Computed band gap and electron affinity across films that contain silicon

The table covers 9 films that contain silicon. Each row gives band gap and electron affinity as calculated with PBEsol, using Quantum ESPRESSO.

```
crystal            crystal structure              film  band gap (eV)  electron affinity (eV)
In2Si2O7(110)                   C2/m             5.2 Å           2.14                   5.160
SiGe3(11-20)                    P3m1   5.9 Å, H-capped           1.92                   3.085
Si2Ge(11-20)                   P-3m1   5.8 Å, H-capped           1.37                   3.374
ZnSiN2(11-20)                    R3m             9.2 Å           1.20                   4.262
Si3Ge(010)                      Imm2   6.4 Å, H-capped           1.01                   3.616
SiGe(10-10)                 wurtzite  10.1 Å, H-capped           0.73                   3.631
BaAlSiH(11-20)                  P3m1             4.3 Å           0.55                   3.115
Si2Ge5C(11-20)                  P3m1             9.4 Å           0.32                   4.500
La2CuAgSi2(11-20)              P-6m2             4.2 Å           0.15                   3.379
```

La2CuAgSi2(11-20) has the smallest band gap, 0.15 eV, and In2Si2O7(110) the largest, 2.14 eV. Between the band gap and the electron affinity, this table shows no clear relation.